**Mean nearest-neighbour distances across crystals of space group P4/mmm**

Here are the mean nearest-neighbour distances of 18 crystals of space group P4/mmm, as obtained from PET-OMat-S+D3(BJ) calculations with UPET. The mean atomic mass is given by the composition, so it does not come out of the calculations.

| crystal | mean atomic mass (u) | mean nearest-neighbour distance (Å) |
|---|---|---|
| CsRbSn2I6 | 121.72 | 3.3447 |
| CsRbSn2Br6 | 93.52 | 3.1359 |
| CsKPb2Cl6 | 79.91 | 3.0393 |
| Cs2YAgCl6 | 67.53 | 2.8441 |
| LaLuN2 | 85.47 | 2.5041 |
| LuBi2ClO4 | 86.55 | 2.3819 |
| ScInN2 | 46.95 | 2.2846 |
| Ba4Sn5PbO15 | 63.60 | 2.2428 |
| BaSrHf2O6 | 67.79 | 2.2355 |
| Sr3Hf2SnO9 | 58.84 | 2.2174 |
| K2MgNiF6 | 27.52 | 2.1746 |
| Ba3Sr5Ti8O24 | 40.43 | 2.1281 |
| BaCaTi2O6 | 36.91 | 2.1090 |
| TaAlPb2O6 | 71.83 | 2.0922 |
| LiMg6InO8 | 24.72 | 2.0732 |
| CsAlF4 | 39.31 | 2.0190 |
| LiMg6AlO8 | 19.23 | 2.0073 |
| MgZrAl2O6 | 26.55 | 1.9562 |

- There is a tendency for the mean atomic mass to be higher where the mean nearest-neighbour distance is larger.
- An exception to this is ScInN2 compared with TaAlPb2O6. Its mean nearest-neighbour distance is larger (2.2846 Å against 2.0922 Å), and still its mean atomic mass (46.95 u) is lower than that of TaAlPb2O6 (71.83 u).
- The mean nearest-neighbour distance ranges from 1.9562 Å for MgZrAl2O6 up to 3.3447 Å for CsRbSn2I6.
- Compare TaAlPb2O6 and LiMg6InO8: almost equal in mean nearest-neighbour distance (2.0922 Å vs. 2.0732 Å), yet the mean atomic mass differs clearly (71.83 u vs. 24.72 u).